For 9 films that contain tin, minimum direct gap and electron affinity were calculated with PW91 using VASP 6.6.1. The results are tabulated below. All structures had been relaxed with PBE before these calculations.

| crystal | crystal structure | film | minimum direct gap (eV) | electron affinity (eV) |
|---|---|---|---|---|
| Sn5Se3S2(11-20) | R-3m | 8.4 Å | 1.0 | 3.8 |
| ZnSnO3(11-20) | R3c | 10.7 Å | 0.8 | 6.2 |
| Si2Sn(11-20) | P3m1 | 6.2 Å, H-capped | 1.5 | 3.4 |
| SnS2(001) | Fd-3m | 13.2 Å | 0.8 | 5.2 |
| SnPb2SeS2(11-20) | P3m1 | 8.5 Å | 1.3 | 3.4 |
| GeSn(110) | zinc blende | 6.6 Å, H-capped | 1.0 | 3.9 |
| SnPb2Se2S(11-20) | P3m1 | 8.6 Å | 1.2 | 3.5 |
| SnGeSiC(11-20) | P3m1 | 7.5 Å | 0.2 | 4.4 |
| ScSnSe2I(100) | I-4m2 | 9.0 Å | 1.4 | 4.3 |

The 4 crystals that contain selenium have a mean electron affinity of 3.8 eV, the others one of 4.6 eV. A larger minimum direct gap generally goes with a smaller electron affinity in this set. The trend does not hold for ScSnSe2I(100) and Sn5Se3S2(11-20). With 1.4 eV against 1.0 eV, the minimum direct gap of ScSnSe2I(100) is larger, while its electron affinity, 4.3 eV against 3.8 eV, is larger.